Each of the 7 copper interstitials in crystals that contain oxygen in this table has its defect formation energy, maximum atomic spin moment and maximum shift of a host atom from a PBE calculation run in the unnamed code.

| crystal | crystal structure | defect | defect formation energy (eV) | max. spin moment of an atom (μB) | max. shift of a host atom (Å) |
|---|---|---|---|---|---|
| SrCeO3 | P3m1 | Cu interstitial, −1.5% biaxial strain in the (0001) plane, cell of 46 atoms | 2.42 | 0.152 | 0.243 |
| LaYTa2O8 | C2 | Cu interstitial, cell of 25 atoms | 4.25 | 0.060 | 0.208 |
| FeAgMo2O8 | P2 | Cu interstitial, cell of 25 atoms | 1.13 | 3.440 | 0.333 |
| ScGaO3 | Cm | Cu interstitial, cell of 31 atoms | 3.27 | 0.196 | 0.649 |
| Sc2TaNbO8 | P2 | Cu interstitial, cell of 25 atoms | 4.04 | 0.176 | 0.183 |
| AlCuSnO4 | Imma | Cu interstitial, cell of 29 atoms | 2.12 | 0.339 | 0.505 |
| SiO2 | Pna2_1 | Cu interstitial, cell of 25 atoms | 3.96 | 0.198 | 0.140 |

As a rule, though not without exceptions, the maximum atomic spin moment is smaller where the defect formation energy is higher. The Cu interstitial in SiO2 and the Cu interstitial in SrCeO3 do not fit the pattern. The defect formation energy of the Cu interstitial in SiO2, 3.96 eV, is higher than that of the Cu interstitial in SrCeO3, 2.42 eV, but its maximum atomic spin moment is larger: 0.198 μB versus 0.152 μB. Of all the crystals listed, the Cu interstitial in FeAgMo2O8 has the largest maximum atomic spin moment (3.440 μB) and the Cu interstitial in LaYTa2O8 the smallest maximum atomic spin moment (0.060 μB). All defects here carry no charge. Their energies assume that atoms are exchanged with the pure elements.